Degree of spin polarisation near the Fermi level and net spin moment per atom of crystals of three elements

The table lists the degree of spin polarisation near the Fermi level and net spin moment per atom of 13 crystals of three elements, calculated with vdW-DF2 in SIESTA 5.4.2. These calculations use structures previously relaxed with PBE. The mean atomic mass needs no calculation beyond the formula.

```json
[
  {"crystal": "YTiO3", "structure": "P6_3/mmc", "mean atomic mass (u)": 37.0, "degree of spin polarisation (%)": 51.06, "net moment per atom (μB)": 0.045},
  {"crystal": "La2NiO4", "structure": "I4/mmm", "mean atomic mass (u)": 57.2, "degree of spin polarisation (%)": 48.93, "net moment per atom (μB)": 0.151},
  {"crystal": "CoPtSi", "structure": "P3m1", "mean atomic mass (u)": 94.0, "degree of spin polarisation (%)": 39.73, "net moment per atom (μB)": 0.158},
  {"crystal": "TiVO4", "structure": "Cmmm", "mean atomic mass (u)": 27.1, "degree of spin polarisation (%)": 99.94, "net moment per atom (μB)": 0.167},
  {"crystal": "CrCoGe2", "structure": "P2_1", "mean atomic mass (u)": 64.0, "degree of spin polarisation (%)": 10.82, "net moment per atom (μB)": 0.240},
  {"crystal": "VNiSi", "structure": "half-Heusler", "mean atomic mass (u)": 45.9, "degree of spin polarisation (%)": 91.47, "net moment per atom (μB)": 0.327},
  {"crystal": "VPtSi", "structure": "half-Heusler", "mean atomic mass (u)": 91.4, "degree of spin polarisation (%)": 99.85, "net moment per atom (μB)": 0.333},
  {"crystal": "La2CrO4", "structure": "I4/mmm", "mean atomic mass (u)": 56.3, "degree of spin polarisation (%)": 59.25, "net moment per atom (μB)": 0.349},
  {"crystal": "MnAlGe", "structure": "P4/nmm", "mean atomic mass (u)": 51.5, "degree of spin polarisation (%)": 5.14, "net moment per atom (μB)": 0.659},
  {"crystal": "Co6PbSb", "structure": "P4/mmm", "mean atomic mass (u)": 85.3, "degree of spin polarisation (%)": 80.60, "net moment per atom (μB)": 0.691},
  {"crystal": "Fe3Co2Ni", "structure": "P-3m1", "mean atomic mass (u)": 57.3, "degree of spin polarisation (%)": 77.27, "net moment per atom (μB)": 2.075},
  {"crystal": "Fe3Co2Pt", "structure": "P-3m1", "mean atomic mass (u)": 80.1, "degree of spin polarisation (%)": 75.68, "net moment per atom (μB)": 2.089},
  {"crystal": "MnFe3Co2", "structure": "P-3m1", "mean atomic mass (u)": 56.7, "degree of spin polarisation (%)": 29.44, "net moment per atom (μB)": 2.205}
]
```

In this table, mean atomic mass and degree of spin polarisation near the Fermi level show no clear relation. Similar mean atomic mass does not mean similar degree of spin polarisation near the Fermi level: Fe3Co2Ni and MnFe3Co2 have 57.3 u and 56.7 u, but 77.27 % and 29.44 %. The highest degree of spin polarisation near the Fermi level in the table belongs to TiVO4, 99.94 %, the lowest to MnAlGe, 5.14 %.